This table covers 17 crystals of space group P-62m. Their volume per atom and density were calculated with PBE using the unnamed plane-wave code. The mean atomic mass is not a calculated result. It follows from the chemical formula.

```
crystal     volume per atom (Å³)  mean atomic mass (u)  density (g/cm³)
CoW2                       14.41                 142.2            16.39
Mg                         30.77                  24.3             1.31
Ta3N                       17.77                 139.2            13.01
Li4Cl                      27.44                  12.6             0.77
Ti3Al                      21.92                  42.6             3.23
Al5N                       14.85                  24.8             2.77
Be4Se3                     22.34                  39.0             2.90
K3In3AuSi2                 28.34                  79.4             4.65
Sc2As                      20.07                  54.9             4.55
AlP5                       30.88                  30.3             1.63
NiCu2                      11.54                  61.9             8.91
Al2Cu                      14.76                  39.2             4.41
Ta2Ru                      22.39                 154.3            11.44
Y3TaF2                     24.24                  80.9             5.54
MoS3                       29.13                  48.0             2.74
Sr3CuH2                    35.14                  54.7             2.59
Ru2Mo                      14.43                  99.4            11.43
```

- The volume per atom ranges from 11.54 Å³ for NiCu2 to 35.14 Å³ for Sr3CuH2.
- A higher density goes, on the whole, with a smaller volume per atom.
- Against the trend, Ta2Ru combines a higher density than Al2Cu (11.44 g/cm³ versus 4.41 g/cm³) with a larger volume per atom (22.39 Å³ versus 14.76 Å³).
- That Ta2Ru is denser than Al2Cu while having the larger volume per atom follows from the masses. Its atoms weigh 154.3 u on average, those of Al2Cu 39.2 u, and density is this mean mass divided by the volume per atom.
- Similar density does not imply similar volume per atom: Al5N (2.77 g/cm³, 14.85 Å³) and MoS3 (2.74 g/cm³, 29.13 Å³) show this.